For this entry we calculated the elastic constant C44 and volume per atom of 9 crystals of two elements, using HSE06 as implemented in the unnamed code. We list the mean atomic mass for reference only, since it comes from the formula and not from the calculations.

| crystal | structure | mean atomic mass (u) | C44 (GPa) | volume per atom (Å³) |
|---|---|---|---|---|
| La2Se3 | P-3m1 | 102.95 | 32 | 30.241 |
| ZnSe | R3m | 72.18 | 25 | 23.174 |
| BaO | NiAs type | 76.66 | 22 | 20.422 |
| In2Co | P4/mmm | 96.19 | 33 | 19.001 |
| CoPt3 | Cu3Au type | 161.04 | 118 | 14.623 |
| AlPd | CsCl type | 66.70 | 85 | 14.217 |
| NiMo3 | Pm-3n | 86.64 | 82 | 14.118 |
| CoGe2 | I4/mcm | 68.06 | 36 | 13.439 |
| Cu7Ge | Fm-3m | 64.68 | 84 | 12.312 |

The highest elastic constant C44 belongs to CoPt3, with 118 GPa, and the lowest elastic constant C44 to BaO, with 22 GPa. There is a rough trend in the table: a higher elastic constant C44 mostly comes with a smaller volume per atom. For CoPt3 and CoGe2 the rule breaks down. The elastic constant C44 is 118 GPa for CoPt3 and 36 GPa for CoGe2, while the volume per atom is 14.623 Å³ for CoPt3 and 13.439 Å³ for CoGe2, so the volume per atom of CoPt3 is larger.